# Crystals of space group C2/m that contain manganese: calculated formation energy, band gap and volume per atom

The formation energy, band gap and volume per atom shown here for 10 crystals of space group C2/m that contain manganese were obtained by calculation, with r2SCAN as the method and VASP 6.6.1 as the program.

| crystal | formation energy (eV/atom) | band gap (eV) | volume per atom (Å³) |
|---|---|---|---|
| Mg2Mn3O8 | −2.39 | 1.80 | 10.05 |
| MnCr3Co4Ge4 | −0.10 | 0.00 | 12.64 |
| Ca2Mn3O8 | −2.55 | 1.88 | 11.54 |
| Mn3CrCo4Ge4 | −0.17 | 0.00 | 12.72 |
| Na2MnO3 | −2.03 | 1.97 | 10.24 |
| VMnAlB2 | −0.50 | 0.00 | 9.45 |
| Ti3TaMn4 | −0.08 | 0.00 | 13.33 |
| MnFe3 | 0.69 | 0.00 | 10.04 |
| MnH4Cl2O2 | −1.26 | 3.05 | 12.85 |
| MnH4Br2O2 | −1.17 | 2.96 | 14.70 |

On the whole, crystals with a higher formation energy have a smaller band gap, though there are exceptions. MnH4Cl2O2 does not fit this tendency: its formation energy is higher than that of Ca2Mn3O8 (−1.26 eV/atom against −2.55 eV/atom), yet its band gap is larger (3.05 eV against 1.88 eV). The 5 crystals that contain oxygen have a mean band gap of 2.33 eV, the others one of 0.00 eV.

It should be said that such calculations cannot tell us whether each of these crystals can actually be made. Some are known only on paper.